## Tantalum-doped crystals compared by substitution energy and maximum gap near the Fermi level

Each row is one of 13 tantalum-doped crystals. The columns give substitution energy and maximum gap near the Fermi level. Every value was calculated with r2SCAN+rVV10, using the unnamed plane-wave code.

<table>
<tr><th>crystal</th><th>crystal structure</th><th>defect</th><th>substitution energy (eV)</th><th>max. gap near the Fermi level (eV)</th></tr>
<tr><td>CaF2</td><td>fluorite</td><td>Ta-doped, cell of 24 atoms</td><td>8.80</td><td>6.7</td></tr>
<tr><td>Sr3V2O8</td><td>R-3m</td><td>Ta-doped, cell of 26 atoms</td><td>−0.25</td><td>4.1</td></tr>
<tr><td>SrTiO3</td><td>I4/mcm</td><td>Ta-doped, cell of 40 atoms</td><td>6.29</td><td>2.7</td></tr>
<tr><td>CaMo2PbO8</td><td>I-4</td><td>Ta-doped, cell of 24 atoms</td><td>−0.93</td><td>2.2</td></tr>
<tr><td>NbVO5</td><td>Cm</td><td>Ta-doped, cell of 28 atoms</td><td>−0.61</td><td>2.0</td></tr>
<tr><td>BiFeO3</td><td>R3c</td><td>Ta-doped, cell of 40 atoms</td><td>−2.88</td><td>1.5</td></tr>
<tr><td>BaHfN2</td><td>P4/nmm</td><td>Ta-doped, cell of 32 atoms</td><td>1.50</td><td>1.2</td></tr>
<tr><td>Si3PbC4</td><td>P3m1</td><td>Ta-doped, cell of 32 atoms</td><td>−3.60</td><td>1.0</td></tr>
<tr><td>ZnTe</td><td>zinc blende</td><td>Ta-doped, cell of 32 atoms</td><td>3.65</td><td>1.0</td></tr>
<tr><td>W2TeSe3</td><td>Imm2</td><td>Ta-doped, cell of 24 atoms</td><td>−1.03</td><td>0.9</td></tr>
<tr><td>Cu2ZnSnS4</td><td>I-4</td><td>Ta-doped, cell of 32 atoms</td><td>−0.46</td><td>0.7</td></tr>
<tr><td>MgGeAs2</td><td>I-42d</td><td>Ta-doped, cell of 32 atoms</td><td>0.80</td><td>0.6</td></tr>
<tr><td>InSe</td><td>P6_3/mmc</td><td>Ta-doped, cell of 32 atoms</td><td>5.40</td><td>0.3</td></tr>
</table>

Ta-doped CaF2 has the largest maximum gap near the Fermi level in the table: 6.7 eV. Ta-doped InSe has the smallest: 0.3 eV. Knowing the substitution energy of a crystal here says little about its maximum gap near the Fermi level.